Properties of crystals that contain oxygen: band gaps

Calculations with LDA, performed in GPAW, provide the band gaps of the 11 crystals that contain oxygen shown below. Before these calculations, all structures had been relaxed using PBE. The mean atomic mass is not a calculated result but follows directly from the chemical formula.

```
crystal     structure  mean atomic mass (u)  band gap (eV)
ZrHf2TiO8        C222                 52.01           2.88
MoO3           P4/nmm                 35.99           0.00
YScSi2O7           C2                 27.46           4.51
Ge2N2O         Cmc2_1                 37.85           2.54
Ti3SnPb2O9     P4/mmm                 54.71           1.33
SrTiSnPbO6     P4/nmm                 55.74           1.80
MgZn5O6          P3m1                 37.27           0.91
TiSnO4         P2_1/c                 38.43           1.75
YTaO4            C2/c                 55.64           3.92
InI3O9           P6_3                 49.19           3.09
SrTi2PbO6        I4mm                 48.65           1.98
```

Of the crystals listed, YScSi2O7 has the largest band gap, at 4.51 eV, and MoO3 has the smallest, at 0.00 eV. For the crystals listed, the mean atomic mass varies without any clear dependence on the band gap.